### Computed mean nearest-neighbour distance, density of states near the Fermi level, elastic constant C44 and shear modulus for a set of crystals of space group P-6m2 that contain carbon

The table lists the mean nearest-neighbour distance, density of states near the Fermi level, elastic constant C44 and shear modulus of 14 crystals of space group P-6m2 that contain carbon, calculated with PBEsol in VASP.

```
crystal	mean nearest-neighbour distance (Å)	DOS within 0.2 eV of the Fermi level (states/eV per atom)	C44 (GPa)	shear modulus (GPa)
NaIn2TlC2	2.50	0.2	13	20
KIn2TlC2	2.55	0.2	19	26
HfTaAlC	2.38	0.3	134	120
NbAlMoC	2.29	0.4	150	127
TaAlMoC	2.29	0.4	153	130
NbAlWC	2.30	0.4	155	130
TiNb2CN2	2.19	0.7	120	168
Ta2W3CN4	2.18	0.4	132	181
TaMoC2	2.20	0.5	171	191
Nb2VCN2	2.15	0.4	172	195
V2W3C5	2.15	0.5	202	219
Ta2W3C5	2.20	0.4	216	230
CrMoCN	2.06	0.4	273	258
WMo2C3	2.18	0.2	288	267
```

Of all entries, WMo2C3 has the highest elastic constant C44, at 288 GPa, and NaIn2TlC2 the lowest, at 13 GPa. On the whole, sorting by shear modulus also sorts by elastic constant C44, with some departures. Compare TiNb2CN2 with NbAlMoC: shear modulus 168 GPa against 127 GPa, elastic constant C44 120 GPa against 150 GPa. The shear modulus of TiNb2CN2 is higher, yet its elastic constant C44 is lower. Ta2W3CN4 and TaAlMoC also break the trend. Ta2W3CN4 has the higher shear modulus, 181 GPa against 130 GPa, yet its elastic constant C44 is lower than that of TaAlMoC, 132 GPa against 153 GPa. Averaged over the 5 crystals that contain molybdenum, the elastic constant C44 is 207 GPa. For the remaining crystals it is 129 GPa.